## Electron affinity and ionisation energy in a set of films that contain aluminium

The table below lists the electron affinity and ionisation energy of 13 films that contain aluminium, all calculated with LDA in CP2K 2026.2. The structures used here were not relaxed with the same method. They had been relaxed earlier with PBE.

| crystal | crystal structure | film | electron affinity (eV) | ionisation energy (eV) |
|---|---|---|---|---|
| Al2Ga3P5(100) | I-4m2 | 5.8 Å | 5.242 | 5.7 |
| Al4GaSb2As3(11-20) | R3m | 6.3 Å | 4.992 | 5.2 |
| AlGaIn2N4(11-20) | P3m1 | 8.4 Å | 4.932 | 5.7 |
| Al2Ga3Sb3As2(11-20) | R3m | 6.4 Å | 4.825 | 5.0 |
| AlGaInN3(11-20) | P3m1 | 8.2 Å | 4.752 | 5.5 |
| Al3Ga2As5(11-20) | R3m | 8.1 Å | 4.173 | 5.3 |
| AlGaInBSb4(010) | Cm | 4.3 Å | 4.142 | 5.2 |
| Al2Ga2InSb5(11-20) | R3m | 8.9 Å | 4.128 | 4.9 |
| AlP(11-20) | wurtzite | 7.8 Å | 4.115 | 6.0 |
| CaAl2Si2(11-20) | P-3m1 | 4.2 Å | 3.810 | 4.5 |
| Sc5AlN6(100) | C2/m | 13.4 Å | 3.711 | 3.8 |
| YScAlN3(11-20) | P3m1 | 9.6 Å | 2.550 | 3.5 |
| YAlN2(11-20) | R3m | 6.8 Å | 2.417 | 3.8 |

The largest electron affinity in the table belongs to Al2Ga3P5(100), at 5.242 eV, and the smallest to YAlN2(11-20), at 2.417 eV. There is a tendency here: where the ionisation energy is higher, the electron affinity is mostly larger as well. AlP(11-20) does not fit this tendency: its ionisation energy is higher than that of Al4GaSb2As3(11-20) (6.0 eV against 5.2 eV), yet its electron affinity is smaller (4.115 eV against 4.992 eV). Grouping by whether they contain gallium, we find a mean electron affinity of 4.648 eV for the 8 that do and 3.321 eV for those that do not.